Here we have calculated the mean nearest-neighbour distances for 9 crystals that contain cobalt, using PBE as the method and VASP as the program, and collected the results in a table. The values of mean atomic mass are not outcomes of the calculations but follow from the formula of each crystal.

| crystal | structure | mean atomic mass (u) | mean nearest-neighbour distance (Å) |
|---|---|---|---|
| Co3Tc | Imm2 | 68.45 | 2.4888 |
| Co3Ni3WMo | P-6m2 | 79.08 | 2.5153 |
| Fe5Co3Pt2 | P4/mmm | 84.62 | 2.5213 |
| LaScCo2Te2 | P-4m2 | 92.82 | 2.7204 |
| Mn3Fe9Co4 | Pmmm | 56.45 | 2.4534 |
| TmCo2Si2 | I4/mmm | 68.59 | 2.4149 |
| ScCoTe | half-Heusler | 77.16 | 2.6236 |
| Co5Pd | P-6m2 | 66.85 | 2.4708 |
| AlCo | Imma | 42.96 | 2.4539 |

If we sort the table by mean nearest-neighbour distance, LaScCo2Te2 comes out on top with 2.7204 Å, and TmCo2Si2 sits at the bottom with 2.4149 Å. The mean nearest-neighbour distance and the mean atomic mass generally go up together here: where the mean nearest-neighbour distance is larger, the mean atomic mass is usually higher too. An exception can be found in Co5Pd and TmCo2Si2. With 2.4708 Å, Co5Pd has a larger mean nearest-neighbour distance than TmCo2Si2 with 2.4149 Å, yet its mean atomic mass (66.85 u) is lower than the mean atomic mass of TmCo2Si2 (68.59 u).